Volume per atom and density for a set of crystals that contain silver

Listed: volume per atom and density of 14 crystals that contain silver, computed with PBE+D3 in SIESTA 5.4.2. Mean atomic masses are taken from the formulas, not from the calculations.

```
crystal,structure,volume per atom (Å³),mean atomic mass (u),density (g/cm³)
AgBiO2,R-3m,18.83,87.21,7.7
AgAuIBr,P3m1,27.98,127.91,7.6
Ag3AsO3,R3c,14.50,63.79,7.3
In2Ag3BiO6,C2/m,16.45,71.52,7.2
Ag3PO3,R3c,13.82,57.51,6.9
InAgO2,R-3m,15.36,63.67,6.9
AgI,rock salt,28.36,117.39,6.9
BaAgAs,P6_3/mmc,27.43,106.71,6.5
GaAgBrN,R3m,17.67,67.88,6.4
SrAgAs,P6_3/mmc,24.78,90.14,6.0
LiAgO,I4/mmm,13.33,43.60,5.4
AgP2,P2_1/c,18.95,56.61,5.0
InAgP2O6,C2,12.82,38.06,4.9
LiAgCl2,R-3m,19.24,46.43,4.0
```

A larger volume per atom mostly goes with a higher mean atomic mass here. Against this trend, the mean atomic mass of LiAgCl2 (46.43 u) is lower than that of Ag3AsO3 (63.79 u), even though the volume per atom of LiAgCl2 (19.24 Å³) is larger than that of Ag3AsO3 (14.50 Å³). The 7 crystals that contain oxygen have a mean volume per atom of 15.02 Å³, the others a mean of 23.49 Å³.